This table holds calculated density and mean nearest-neighbour distance for 9 crystals that contain germanium. The calculations used GFN1-xTB and were run in tblite. I did not calculate the mean atomic mass. It comes directly from the chemical formula.

| crystal | structure | mean atomic mass (u) | density (g/cm³) | mean nearest-neighbour distance (Å) |
|---|---|---|---|---|
| Si14GeSn | P-42m | 36.5 | 2.683 | 2.43 |
| Si4GeSn | Cm | 50.6 | 3.272 | 2.43 |
| SiGeSn | Pmma | 73.1 | 4.723 | 2.49 |
| SiGe2Sn | I2_12_12_1 | 73.0 | 4.771 | 2.49 |
| SiGeSn2 | Pm | 84.5 | 5.046 | 2.52 |
| SiGeSn2 | Pmm2 | 84.5 | 5.081 | 2.54 |
| Ge5C | I-4m2 | 62.5 | 5.134 | 2.33 |
| Ga4GeO8 | C2/m | 36.9 | 5.317 | 1.87 |
| GeSn | I2_12_12_1 | 95.7 | 5.641 | 2.55 |

The largest mean nearest-neighbour distance in the table belongs to GeSn (2.55 Å), the smallest to Ga4GeO8 (1.87 Å). Crystals with a higher mean atomic mass mostly have a larger mean nearest-neighbour distance as well. Ge5C does not follow this: its mean atomic mass is higher than that of Si14GeSn (62.5 u against 36.5 u), yet its mean nearest-neighbour distance is smaller (2.33 Å against 2.43 Å). The mean atomic mass hardly differs between Si14GeSn (36.5 u) and Ga4GeO8 (36.9 u), while the mean nearest-neighbour distance does: 2.43 Å against 1.87 Å.